Below are the maximum shift of a host atom and density of states near the Fermi level for 10 point defects in crystals that contain aluminium. I obtained every value from PBEsol calculations run in VASP 6.6.1.

```
crystal     crystal structure                                      defect  max. shift of a host atom (Å)  DOS within 0.4 eV of the Fermi level (states/eV per atom)
Sc2Ta2Al3              P6/mmm         Ta-on-Sc antisite, cell of 28 atoms                            0.0                                                        0.6
Al3CoNiRh                Immm         Co-on-Rh antisite, cell of 24 atoms                            0.1                                                        0.5
NbAl6W                   Cmmm  Al vacancy (site 3 of 3), cell of 31 atoms                            0.1                                                        0.2
Al4CuRu                  I422         Cu-on-Ru antisite, cell of 24 atoms                            0.1                                                        0.5
TiAl8Cu2Rh               P422            O interstitial, cell of 25 atoms                            0.2                                                        0.4
Al3InC3                 P-6m2         Al-on-In antisite, cell of 28 atoms                            0.2                                                        0.2
NbAl12                   Im-3            B interstitial, cell of 27 atoms                            0.3                                                        0.4
AlBSb2                    R3m          Al-on-B antisite, cell of 28 atoms                            0.3                                                        0.1
AlInTeC                   R3m                Te vacancy, cell of 27 atoms                            0.4                                                        0.2
Al4PN3                   Amm2            N interstitial, cell of 33 atoms                            0.6                                                        0.1
```

On the whole, a lower density of states near the Fermi level is mostly found in the crystals whose maximum shift of a host atom is larger. The trend fails for the O interstitial in TiAl8Cu2Rh and the Al vacancy in NbAl6W. The O interstitial in TiAl8Cu2Rh leads in maximum shift of a host atom, 0.2 Å to 0.1 Å, and yet its density of states near the Fermi level of 0.4 states/eV per atom is higher than the 0.2 states/eV per atom of the Al vacancy in NbAl6W. I see a further case with the B interstitial in NbAl12 and the Al-on-In antisite in Al3InC3: the B interstitial in NbAl12 has the larger maximum shift of a host atom (0.3 Å, compared with 0.2 Å for the Al-on-In antisite in Al3InC3), but its density of states near the Fermi level is higher, at 0.4 states/eV per atom against 0.2 states/eV per atom. Of the crystals in the table, the N interstitial in Al4PN3 has the largest maximum shift of a host atom (0.6 Å) and the Ta-on-Sc antisite in Sc2Ta2Al3 the smallest maximum shift of a host atom (0.0 Å).